# Computed gap between filled and empty levels and maximum atomic spin moment of point defects in crystals that contain oxygen

Using LDA in CP2K, we computed the gap between filled and empty levels and maximum atomic spin moment of 8 point defects in crystals that contain oxygen. The table summarizes these results. Before computing these properties, we relaxed each structure with r2SCAN.

| crystal | crystal structure | defect | gap between filled and empty levels (eV) | max. spin moment of an atom (μB) |
|---|---|---|---|---|
| GaInCu2O4 | Pmma | Hg-doped, cell of 32 atoms | 0.000 | 0.1 |
| CdO | zinc blende | Cd vacancy, cell of 31 atoms | 0.000 | 0.0 |
| ZnSnO3 | R32 | Zn vacancy, cell of 39 atoms | 0.000 | 0.3 |
| CaGe2O5 | P-1 | In-doped, cell of 32 atoms | 0.000 | 0.3 |
| Al2O3 | C2/m | Pb-doped, cell of 30 atoms | 0.023 | 0.5 |
| K2CO3 | C2/c | 8.33% B | 0.084 | 0.3 |
| Zn2Sn3O8 | P6_3mc | Zn vacancy (4-fold site), cell of 25 atoms | 0.141 | 0.5 |
| NaNO2 | Imm2 | F-doped, cell of 32 atoms | 0.696 | 0.7 |

We observe a positive trend between the gap between filled and empty levels and the maximum atomic spin moment. Exceptions may occur. K2CO3 with 8.33% B and Pb-doped Al2O3 form an exception. K2CO3 with 8.33% B leads in gap between filled and empty levels, with 0.084 eV against 0.023 eV. Its maximum atomic spin moment is smaller nonetheless, with 0.3 μB against 0.5 μB. At 0.7 μB, F-doped NaNO2 shows the largest maximum atomic spin moment of the set. The Cd vacancy in CdO shows the smallest, with 0.0 μB.